**Lattice parameter a, maximum zone-centre phonon frequency without LO shift and elastic constant C11 across crystals of space group F-43m**

The table below covers 12 crystals of space group F-43m and gives the lattice parameter a, maximum zone-centre phonon frequency without LO shift and elastic constant C11 of each. SevenNet-0+D3(BJ) calculations in SevenNet 0.13.0 supply every value.

```
crystal    a (Å)  max. phonon at Γ, no LO shift (cm⁻¹)  C11 (GPa)
MgGa4CdO8   8.56                                   741        210
MgZnIn4O8   9.00                                   577        188
Li6PIO5     8.40                                   991        105
MgZnAl4O8   8.12                                   748        263
Mg4SiSnO8   8.37                                   771        234
MgZnGa4O8   8.40                                   678        221
TaPbSbO6    7.94                                   882        380
MgZnRh4O8   8.60                                   557        154
MgZnCo4O8   8.11                                   681        325
SrTaSbO6    7.91                                   911        404
SiCO4       6.89                                  1289        249
Si5SnN8     8.03                                  1087        404
```

In most cases, a crystal whose maximum zone-centre phonon frequency without LO shift is higher has a smaller lattice parameter a. Compare Li6PIO5 with MgZnCo4O8: Li6PIO5 has a higher maximum zone-centre phonon frequency without LO shift (991 cm⁻¹ against 681 cm⁻¹), and still its lattice parameter a is larger (8.40 Å against 8.11 Å).

The tendency likewise fails for Si5SnN8 and SrTaSbO6. With 1087 cm⁻¹, the maximum zone-centre phonon frequency without LO shift of Si5SnN8 is higher than the 911 cm⁻¹ of SrTaSbO6, while the lattice parameter a of Si5SnN8 is larger, at 8.03 Å against 7.91 Å. The maximum zone-centre phonon frequency without LO shift falls steadily as one element moves down its group: MgZnAl4O8 748 cm⁻¹, MgZnGa4O8 678 cm⁻¹, MgZnIn4O8 577 cm⁻¹.